## Calculated densities of states near the Fermi level for crystals of space group P6_3/mmc

The table below covers 11 crystals of space group P6_3/mmc. The densities of states near the Fermi level in it were calculated with PBEsol, using GPAW. We took the structures as relaxed with PBE and then ran the calculations on them. The mean atomic mass is set by the formula alone, and the calculations don't enter into it.

| crystal | mean atomic mass (u) | DOS within 0.2 eV of the Fermi level (states/eV per atom) |
|---|---|---|
| SrHgBi | 166 | 0.470 |
| Hf2PbC | 144 | 0.381 |
| Pt2Si | 139 | 0.413 |
| SrInBi | 137 | 0.379 |
| Ta2GaC | 111 | 0.390 |
| V3Sn | 68 | 1.352 |
| Co2Ge | 63 | 1.119 |
| TiAs | 61 | 0.460 |
| Nb2AlC | 56 | 0.409 |
| LiZn3 | 51 | 0.262 |
| V2AlC | 35 | 0.571 |

For density of states near the Fermi level and mean atomic mass, there's no clear pattern across the table. For Pt2Si and Nb2AlC the density of states near the Fermi level hardly differs (0.413 states/eV per atom and 0.409 states/eV per atom), while the mean atomic mass clearly does (139 u and 56 u). The density of states near the Fermi level spans from 0.262 states/eV per atom for LiZn3 up to 1.352 states/eV per atom for V3Sn.